Calculated surface energy, minimum direct gap and electron affinity for films that contain germanium

This entry records surface energy, minimum direct gap and electron affinity of 10 films that contain germanium. The values were calculated with PBEsol, using GPAW.

| crystal | crystal structure | film | surface energy (J/m²) | minimum direct gap (eV) | electron affinity (eV) |
|---|---|---|---|---|---|
| Ge2N2O(110) | Cmc2_1 | 19.7 Å | 1.41 | 2.2 | 4.6 |
| Ge2TeS(11-20) | R3m | 4.0 Å | 0.25 | 1.0 | 4.0 |
| SiGeN2O(010) | Cm | 4.5 Å | 2.11 | 0.8 | 5.4 |
| CdCu2GeSe4(100) | I-42m | 5.7 Å | 0.66 | 0.8 | 4.5 |
| Ge3SnTe2Se2(010) | Cm | 4.1 Å | 0.26 | 0.8 | 4.0 |
| Ge2TeSe(11-20) | R3m | 4.1 Å | 0.29 | 0.7 | 4.1 |
| ZrGeO4(010) | Cmmm | 10.0 Å | 1.28 | 0.7 | 6.3 |
| Sc2GeTe4(100) | I-4m2 | 8.8 Å | 0.36 | 0.6 | 4.2 |
| CdGeN2(11-20) | P3m1 | 6.6 Å | 0.76 | 0.3 | 5.0 |
| Si2Ge3C(100) | Imm2 | 3.6 Å | 0.87 | 0.2 | 4.4 |

In most pairs of crystals, the one with the larger electron affinity also had the higher surface energy. Against this tendency, CdCu2GeSe4(100) had a larger electron affinity than Si2Ge3C(100) (4.5 eV and 4.4 eV) but a lower surface energy (0.66 J/m² and 0.87 J/m²). Crystals that contain oxygen, 3 in all, averaged 5.4 eV in electron affinity, against 4.3 eV for the remaining ones.